**Refractive index and minimum optical phonon frequency in crystals that contain sodium from calculations**

This table lists the refractive index and minimum optical phonon frequency of 6 crystals that contain sodium. The values were calculated with PBE in VASP 6.6.1.

```json
[
  {"crystal": "NaLaO2", "structure": "R-3m", "long-wavelength refractive index": 1.91, "min. optical phonon at Γ (cm⁻¹)": -52.89},
  {"crystal": "Na2TaNbO6", "structure": "Fm-3m", "long-wavelength refractive index": 2.38, "min. optical phonon at Γ (cm⁻¹)": -128.73},
  {"crystal": "K3NaCr2O8", "structure": "P-3m1", "long-wavelength refractive index": 1.65, "min. optical phonon at Γ (cm⁻¹)": 28.94},
  {"crystal": "NaTi2BiO6", "structure": "R3", "long-wavelength refractive index": 2.54, "min. optical phonon at Γ (cm⁻¹)": 94.72},
  {"crystal": "Na5LiS6", "structure": "Amm2", "long-wavelength refractive index": 1.95, "min. optical phonon at Γ (cm⁻¹)": -59.81},
  {"crystal": "CsNaTe", "structure": "P4/nmm", "long-wavelength refractive index": 2.08, "min. optical phonon at Γ (cm⁻¹)": 43.63}
]
```

The highest refractive index in the table belongs to NaTi2BiO6 (2.54). The lowest refractive index belongs to K3NaCr2O8 (1.65). I could not find a clear trend between the refractive index and the minimum optical phonon frequency in this table. The table lists the phonon frequencies. Imaginary frequencies are written in it as negative values. Such a frequency shows that the structure is not stable in this form.